Crystals that contain copper: band gaps

The table lists the band gaps of 8 crystals that contain copper, calculated with PBEsol+U in SIESTA. Atomic positions and cell parameters were taken from earlier relaxations with PBEsol. Values of the mean atomic mass were obtained from the formula, not from the calculations.

| crystal | structure | mean atomic mass (u) | band gap (eV) |
|---|---|---|---|
| Cs2CuAuO2 | C2/m | 93.06 | 1.51 |
| YIn2Cu3O6 | C2/m | 50.43 | 1.15 |
| Ga3InCu4O8 | P-3m1 | 44.14 | 0.71 |
| ScInCu2O4 | C2/m | 43.86 | 1.30 |
| AlInCu2O4 | P-3m1 | 41.61 | 0.89 |
| NaCuO | I4/mmm | 34.18 | 1.65 |
| AlCuO2 | Pna2_1 | 30.63 | 1.06 |
| LiCuO | I4/mmm | 28.83 | 1.56 |

Among the listed crystals, the band gap is largest for NaCuO (1.65 eV) and smallest for Ga3InCu4O8 (0.71 eV). Sorting the crystals by mean atomic mass does not produce any clear ordering in band gap.